**Crystals that contain potassium, volume per atom, birefringence and refractive index**

This page lists the volume per atom, birefringence and refractive index of 9 crystals that contain potassium. I calculated all values with r2SCAN in the unnamed code.

```
crystal                   volume per atom (Å³)  birefringence, extraordinary less ordinary index  long-wavelength refractive index
KLiTa2O6 (Fm-3m)                          12.4                                            0.0000                              2.19
K4Br3Cl (Im-3m)                           30.3                                            0.0000                              1.63
Rb2KTa2NbO9 (P3m1)                        13.2                                           −0.0646                              2.20
KBr (rock salt)                           36.1                                            0.0000                              1.56
KInS2 (I4/mcm)                            25.6                                            0.2919                              2.13
K2Na3I5 (I4/mmm)                          38.4                                           −0.0044                              1.72
CsKNb2O6 (R3m)                            14.1                                           −0.1564                              2.14
KTaO3 (R-3)                               15.2                                           −0.2496                              1.83
KTaO3 (cubic perovskite)                  12.7                                            0.0000                              2.22
```

On the whole, refractive index falls as volume per atom rises in this table, with some exceptions. One exception is Rb2KTa2NbO9: its volume per atom is larger than that of KLiTa2O6 (13.2 Å³ against 12.4 Å³), yet its refractive index is higher (2.20 against 2.19). Of the entries, 5 contain oxygen. Their mean volume per atom is 13.5 Å³, while the other crystals come to 32.6 Å³. The largest volume per atom in the table belongs to K2Na3I5 (38.4 Å³), the smallest to KLiTa2O6 (12.4 Å³).